# Computed values for crystals of two elements: band gaps

The following table gives calculated values for 13 crystals of two elements: the band gaps, obtained with HSE06 in VASP. The structures used here come from an earlier relaxation with PBE. Of the listed quantities, the mean atomic mass is the one that does not depend on the calculations, since the formula determines it.

```
crystal    structure  mean atomic mass (u)  band gap (eV)
BeO      zinc blende                 12.51            8.6
SiO2          P6_422                 20.03            7.4
MgO        rock salt                 20.15            6.2
AlN        rock salt                 20.49            5.8
CaF2          rutile                 26.02            8.8
CaS      zinc blende                 36.07            4.6
Si3Ge            R3m                 39.22            1.1
SnO2             R32                 50.24            3.7
AlAs            R-3m                 50.95            0.7
SrO        rock salt                 51.81            4.8
PdS2            Pa-3                 56.85            0.0
BiF3            Pnma                 66.49            6.0
In2O           Pn-3m                 81.88            0.0
```

The mean atomic mass of AlAs (50.95 u) is close to that of SrO (51.81 u). Their band gap, however, differs clearly, at 0.7 eV against 4.8 eV. There is a general trend in the table. When the mean atomic mass is higher, the band gap is in most cases smaller. Not every pair follows the tendency. BiF3 has the higher mean atomic mass (66.49 u, compared with 39.22 u for Si3Ge), yet its band gap is larger (6.0 eV, compared with 1.1 eV).